## Outward shift of the neighbours, gap between filled and empty levels and defect formation energy in point defects in crystals that contain hafnium

The outward shift of the neighbours, gap between filled and empty levels and defect formation energy shown here were calculated for 18 point defects in crystals that contain hafnium with VASP at the r2SCAN+D3(BJ) level.

```
crystal     crystal structure                                             defect  mean outward shift of neighbours (Å)  gap between filled and empty levels (eV)  defect formation energy (eV)
ZrHf2Se3S3               P3m1  Zr-on-Hf antisite (site 1 of 2), cell of 36 atoms                                  0.02                                      0.90                           0.0
HfPtSnSe6                P3m1                       Sn vacancy, cell of 35 atoms                                 −0.01                                      0.00                           4.5
Zr2HfSe3S3               P3m1         Zr vacancy (site 1 of 2), cell of 35 atoms                                  0.22                                      0.84                           7.0
HfSnSeS3                 P3m1                 S-on-Sn antisite, cell of 24 atoms                                 −0.01                                      0.82                           3.2
HfSnSe4                 P-3m1        Se vacancy (next to 3 Sn), cell of 23 atoms                                  0.03                                      0.44                           1.7
ZrHfSe2S2               P-3m1                 S-on-Se antisite, cell of 24 atoms                                 −0.02                                      0.69                          −0.5
HfSeS                  P2_1/m                 Se-on-S antisite, cell of 24 atoms                                  0.02                                      0.99                           0.5
Hf2Pt2SeS7                 Cm          S vacancy (site 3 of 7), cell of 23 atoms                                  0.24                                      0.62                           2.0
Hf2SnS6                 P-3m1   Sn-on-S antisite (site 3 of 3), cell of 36 atoms                                  0.10                                      0.00                           4.7
Hf3Se5S                  P3m1                 Se-on-S antisite, cell of 36 atoms                                  0.03                                      0.75                           0.5
HfSn2SeS5                P3m1  Hf-on-Sn antisite (next to 6 S), cell of 36 atoms                                 −0.01                                      0.57                          −3.4
HfPtS4                   C2/m                       Pt vacancy, cell of 35 atoms                                  0.09                                      0.00                           4.8
HfSnS4                  P-3m1                 S-on-Sn antisite, cell of 24 atoms                                 −0.08                                      1.36                           3.4
HfSnSe3S                 P3m1         Se vacancy (site 2 of 3), cell of 23 atoms                                  0.01                                      0.64                           1.7
HfS2                CdI2 type                        S vacancy, cell of 26 atoms                                  0.32                                      0.00                           1.7
Hf4TeSe7                   Pm         Hf vacancy (site 4 of 4), cell of 23 atoms                                  0.05                                      0.00                           7.1
HfPtSe2S2                  Pm                       Hf vacancy, cell of 23 atoms                                 −0.02                                      0.00                           8.2
ZrHf3SeS7                  Cm         Hf vacancy (site 3 of 3), cell of 23 atoms                                  0.05                                      1.07                           7.6
```

At 0.32 Å, the outward shift of the neighbours of the S vacancy in HfS2 is the largest in the table. At −0.08 Å, that of the S-on-Sn antisite in HfSnS4 is the smallest. Across these crystals, the gap between filled and empty levels varies without a clear dependence on the outward shift of the neighbours. Each defect is neutral. Its energy assumes that atoms are exchanged with the pure elements.